Data: effective electron mass, band gap and effective hole mass of crystals that contain yttrium

14 crystals that contain yttrium, effective electron mass, band gap and effective hole mass. All values calculated with PBE in VASP. All crystal structures come from a prior relaxation with PBEsol.

```
crystal,electron mass (mₑ),band gap (eV),hole mass (mₑ)
YInO3 (R3c),0.4,2.8,2.1
YNbO4 (P2_1),1.5,2.6,1.8
Y2ReO5 (P4/n),0.9,0.9,1.8
YNbO4 (P2/c),2.0,3.4,1.8
Y2GaInO6 (P-6m2),0.4,2.4,1.2
LaYAl2O6 (I-42m),0.6,3.7,1.1
YAlO3 (Imma),0.8,4.4,1.0
Y3ScGa4In4N12 (P3m1),0.2,1.3,0.7
YSc2In2N5 (C2/m),0.5,1.4,0.7
YSc2AlN4 (P1),0.3,0.4,0.6
Y2Sc3InN6 (Cm),0.3,0.7,0.5
Y2ScGaN4 (C2/m),0.3,0.6,0.5
YScAlN3 (I4mm),0.2,0.4,0.4
Y2Sc4GaInN8 (Fmm2),0.3,0.7,0.4
```

Of the crystals listed, 7 contain oxygen. Their mean effective electron mass is 0.9 mₑ, against 0.3 mₑ for the others. Crystals with a larger effective electron mass mostly have a larger effective hole mass as well. Compare YAlO3 and YInO3: effective electron mass 0.8 mₑ against 0.4 mₑ, effective hole mass 1.0 mₑ against 2.1 mₑ. Here the larger effective electron mass comes with an effective hole mass that is smaller. The same departure occurs for Y2Sc3InN6 relative to Y3ScGa4In4N12: with effective electron mass at 0.3 mₑ against 0.2 mₑ, the effective hole mass of Y2Sc3InN6 is smaller, at 0.5 mₑ against 0.7 mₑ.